# Crystals that contain indium: transverse speed of sound and minimum optical phonon frequency

For 9 crystals that contain indium, the transverse speed of sound and minimum optical phonon frequency were calculated with SevenNet-0, using SevenNet 0.13.0. The values are given in the table below.

```
crystal	structure	transverse speed of sound (km/s)	min. optical phonon at Γ (cm⁻¹)
In8Cu5Au3	P-3m1	1.26	22.1
AlGa2InSb4	R3m	1.69	31.0
In2Cd3GeO8	Cm	2.06	46.9
In5AsP4	Imm2	2.37	54.9
Ga3InSb2As2	Cmm2	1.80	57.1
In6P5N	C222	2.17	58.0
Zr3AlIn2	P4/mmm	1.70	62.1
YGaIn2O6	R3	2.92	127.4
Al3InO6	R3	4.40	164.8
```

Al3InO6 is found to have the highest transverse speed of sound in the table (4.40 km/s), while In8Cu5Au3 has the lowest (1.26 km/s). Crystals with a higher minimum optical phonon frequency mostly have a higher transverse speed of sound as well. An exception is found in Zr3AlIn2 and In5AsP4: Zr3AlIn2 has the higher minimum optical phonon frequency of the two (62.1 cm⁻¹ against 54.9 cm⁻¹), yet its transverse speed of sound is lower than that of In5AsP4 (1.70 km/s against 2.37 km/s).